**Crystals that contain hydrogen: effective electron mass, mean nearest-neighbour distance and density**

This section collects effective electron mass, mean nearest-neighbour distance and density for 14 crystals that contain hydrogen. The values are results of r2SCAN calculations carried out with the unnamed code.

| crystal | structure | electron mass (mₑ) | mean nearest-neighbour distance (Å) | density (g/cm³) |
|---|---|---|---|---|
| SrAl3Ge3Pb2H3 | R3 | 0.205 | 2.1099 | 5.66 |
| SrCaH4 | Pmn2_1 | 0.907 | 2.3549 | 2.74 |
| KH | rock salt | 0.524 | 2.8292 | 1.47 |
| K2Na2H4Se3S | Cm | 0.357 | 1.9117 | 2.43 |
| Li4HN | I4_1/a | 0.506 | 1.9396 | 1.24 |
| Na2H6SeSO10 | P1 | 0.804 | 1.3433 | 2.42 |
| ZnTeH4N2 | P2_1 | 0.437 | 1.3547 | 3.51 |
| LaHS | P4/nmm | 0.442 | 2.6555 | 5.22 |
| Na2HCl | R-3m | 0.536 | 2.5959 | 1.86 |
| Na3LiH4 | Pm-3m | 0.621 | 2.3237 | 1.32 |
| MoSiH2O6 | R-3 | 1.282 | 1.5338 | 4.93 |
| LiH2N | I-4 | 0.557 | 1.2835 | 1.22 |
| NaCuH2S2 | C2 | 0.631 | 1.7266 | 2.18 |
| NaLiH4N2 | Fdd2 | 0.477 | 1.3274 | 1.39 |

At the upper end of the density column stands SrAl3Ge3Pb2H3 with 5.66 g/cm³. At the lower end stands LiH2N with 1.22 g/cm³. Comparing the mean nearest-neighbour distance with the density across the table reveals no consistent pattern. Among the entries, 4 contain lithium. Their mean density is 1.29 g/cm³, compared with 3.24 g/cm³ for the rest.